Volume per atom and formation energy for crystals that contain molybdenum

Listed here are 7 crystals that contain molybdenum with their volume per atom and formation energy. I obtained every value from PET-OMAD-S calculations run in UPET.

```
crystal           volume per atom (Å³)  formation energy (eV/atom)
Mo2AsN (P-6m2)                    12.6                       −0.31
W2Mo (I4/mmm)                     15.6                        0.00
Ti2Mo2CN (Imm2)                   12.2                       −0.74
Mo2N (R-3m)                       11.6                       −0.47
W3Mo2 (I4/mmm)                    15.6                        0.00
TaWMo3As5 (P3m1)                  16.0                       −0.27
MoGe2 (Pnma)                      15.4                       −0.25
```

I find a mean formation energy of −0.51 eV/atom for the 3 crystals that contain nitrogen and of −0.13 eV/atom for the remainder. On the whole, the formation energy rises with the volume per atom, though not for every pair. TaWMo3As5 and W2Mo go against this: TaWMo3As5 has the larger volume per atom of the two (16.0 Å³ against 15.6 Å³), yet its formation energy is lower (−0.27 eV/atom against 0.00 eV/atom).